## Table of Poisson's ratio, volume per atom, elastic constant C11 and Debye temperature for crystals that contain cobalt

For 13 crystals that contain cobalt, the table gives the Poisson's ratio, volume per atom, elastic constant C11 and Debye temperature as we calculate them with PET-OMat-S, using UPET.

```
crystal         structure  Poisson's ratio  volume per atom (Å³)  C11 (GPa)  elastic Debye temperature (K)
Fe5Co4Pd             P4/m             0.37                12.004     259.66                          356.5
Al4CoPt3               R3             0.31                14.211     280.99                          359.4
TiCoP        half-Heusler             0.27                13.460     301.73                          586.5
Co5NiRu2           P4/mmm             0.25                11.586     343.42                          481.6
TaAlCoCu             P4mm             0.31                13.450     233.29                          376.2
HfCoNiSi2          P4/nmm             0.30                13.451     263.44                          433.8
CoMoGe              P-62m             0.31                13.534     310.54                          427.6
Co10NiPd             P3m1             0.26                11.270     297.42                          459.4
Ga2Co              P4/mmm             0.30                14.646     175.70                          360.3
AlCoCuPt             P4mm             0.35                12.931     196.47                          322.5
TiCo6Si6           P6/mmm             0.24                11.746     354.00                          664.5
Hf2CoNi3Si4         P-4m2             0.32                13.483     243.91                          408.9
AlCoPt               P3m1             0.31                13.584     254.80                          345.0
```

The elastic constant C11 is highest for TiCo6Si6, at 354.00 GPa, and lowest for Ga2Co, at 175.70 GPa. Crystals with a higher Debye temperature mostly have a higher elastic constant C11 as well. TaAlCoCu and Fe5Co4Pd go against this tendency. The Debye temperature of TaAlCoCu is higher (376.2 K against 356.5 K), yet its elastic constant C11 is lower (233.29 GPa against 259.66 GPa). Fe5Co4Pd and Ga2Co have nearly the same Debye temperature (356.5 K and 360.3 K), but clearly different values of elastic constant C11: 259.66 GPa and 175.70 GPa.